Listed below are 8 crystals of space group Pm-3m that contain carbon together with their lattice parameter a and density of states near the Fermi level. These quantities were computed with r2SCAN-L, and the calculations were run in VASP 6.6.1. The column for mean atomic mass is derived from the composition of each crystal rather than from the calculations.

```
crystal,a (Å),DOS within 0.2 eV of the Fermi level (states/eV per atom),mean atomic mass (u)
NbV3C4,4.261,0.6,36.72
TaV3C4,4.262,0.6,47.73
HfV3C4,4.303,0.6,47.42
ZrV3C4,4.321,0.6,36.51
Ti3TaC4,4.373,0.2,46.57
TaNb3C4,4.484,0.4,63.46
Hf3TaC4,4.591,0.2,95.56
Zr3TaC4,4.643,0.2,62.83
```

Crystals with a higher density of states near the Fermi level generally have a smaller lattice parameter a, although the relation is not strict. A counterexample is provided by TaNb3C4 and Ti3TaC4. With a density of states near the Fermi level of 0.4 states/eV per atom, TaNb3C4 exceeds the 0.2 states/eV per atom of Ti3TaC4 in this respect, yet its lattice parameter a is larger: 4.484 Å, as opposed to 4.373 Å for Ti3TaC4.

Descending one group of the periodic table in a single element gives the series Ti3TaC4 4.373 Å, Zr3TaC4 4.643 Å, Hf3TaC4 4.591 Å, along which the lattice parameter a shows no uniform trend. Of all the entries, Zr3TaC4 shows the largest lattice parameter a (4.643 Å), while NbV3C4 shows the smallest lattice parameter a (4.261 Å). The 4 crystals that contain vanadium have a mean lattice parameter a of 4.287 Å, while the remaining crystals have a mean of 4.523 Å.